## Results for point defects in crystals that contain ruthenium: density of states near the Fermi level, change in volume per atom and distance to the site's neighbours

Below you find the density of states near the Fermi level, change in volume per atom and distance to the site's neighbours for 12 point defects in crystals that contain ruthenium. The numbers are calculated values. We used r2SCAN in VASP.

| crystal | crystal structure | defect | DOS within 0.4 eV of the Fermi level (states/eV per atom) | change in volume (%) | mean distance to neighbours (Å) |
|---|---|---|---|---|---|
| PtRu5 | Pmmn | 5% Ni | 0.984 | -0.68 | 2.6760 |
| Al2PtRu | Heusler | 25% Ga | 0.339 | 0.82 | 2.6122 |
| Al3Ru2 | I4/mmm | Hg-doped, cell of 25 atoms | 0.280 | 2.30 | 2.8526 |
| NbAl2Ru | I-4m2 | 12.5% Zr | 0.421 | 1.09 | 2.8541 |
| RuO2 | P4_2/mnm | Cl-doped, cell of 24 atoms | 0.589 | 4.06 | 2.2167 |
| TaRu | R-3m | Sc-doped, cell of 32 atoms | 0.870 | 0.55 | 2.9024 |
| Ru2B3 | P6_3/mmc | 16.7% C | 0.449 | 0.79 | 1.6385 |
| IrRuO4 | P-42_1m | Bi-doped, cell of 24 atoms | 0.503 | 4.53 | 2.1266 |
| RuSi | CsCl type | As-doped, cell of 32 atoms | 0.174 | 0.91 | 2.5582 |
| YRu3B2 | P6/mmm | 16.7% P | 0.539 | 3.19 | 2.2957 |
| Al4CoNiRu2 | Cmmm | 12.5% Ir | 0.403 | 0.09 | 2.7095 |
| RhRu9 | P-6m2 | 11.1% Pd | 0.913 | 1.00 | 2.7352 |

- The density of states near the Fermi level spans a range from 0.174 states/eV per atom for As-doped RuSi to 0.984 states/eV per atom for PtRu5 with 5% Ni.
- There is no clear link between the density of states near the Fermi level and the change in volume per atom here.
- Among the crystals that contain aluminium, 4 in all, the mean density of states near the Fermi level is 0.361 states/eV per atom. Among the others it is 0.628 states/eV per atom.